Computed bulk modulus and formation energy across crystals of space group P-3m1

Below are 6 crystals of space group P-3m1. For each, the table gives bulk modulus and formation energy, calculated with PET-OMat-S in UPET.

| crystal | bulk modulus (GPa) | formation energy (eV/atom) |
|---|---|---|
| Ba6Na2PN | 8.86 | −0.358 |
| Cs2BaHfS4 | 24.49 | −1.289 |
| HgPd2Se3 | 44.17 | −0.315 |
| Mn9Cu3CN2 | 61.53 | −0.108 |
| VMnAs2 | 103.14 | −0.328 |
| Al2FeCo3 | 181.13 | −0.429 |

No clear link between formation energy and bulk modulus appears here. At the top of the range is Mn9Cu3CN2, with the highest formation energy: −0.108 eV/atom. At the bottom is Cs2BaHfS4, with −1.289 eV/atom.